Calculated density of states at the Fermi level, Poisson's ratio and mean nearest-neighbour distance of crystals with the rock-salt structure

We report here the density of states at the Fermi level, Poisson's ratio and mean nearest-neighbour distance of 7 crystals with the rock-salt structure, each calculated with PBEsol in VASP.

\begin{tabular}{lrrr}
\hline
crystal & DOS at the Fermi level (states/eV per atom) & Poisson's ratio & mean nearest-neighbour distance (Å) \\
\hline
TiN & 0.41 & 0.23 & 2.103 \\
TiC & 0.15 & 0.21 & 2.147 \\
ZrN & 0.34 & 0.26 & 2.277 \\
NiS & 0.65 & 0.34 & 2.327 \\
CdO & 0.05 & 0.35 & 2.354 \\
SiSn & 0.52 & 0.36 & 2.790 \\
ZnTe & 0.53 & 0.34 & 2.831 \\
\hline
\end{tabular}

At 2.831 Å, the mean nearest-neighbour distance of ZnTe is the largest in the table. That of TiN, 2.103 Å, is the smallest. A higher Poisson's ratio is, for most entries, accompanied by a larger mean nearest-neighbour distance. Exceptions do occur. CdO has a higher Poisson's ratio than ZnTe (0.35 against 0.34), yet its mean nearest-neighbour distance is smaller (2.354 Å against 2.831 Å).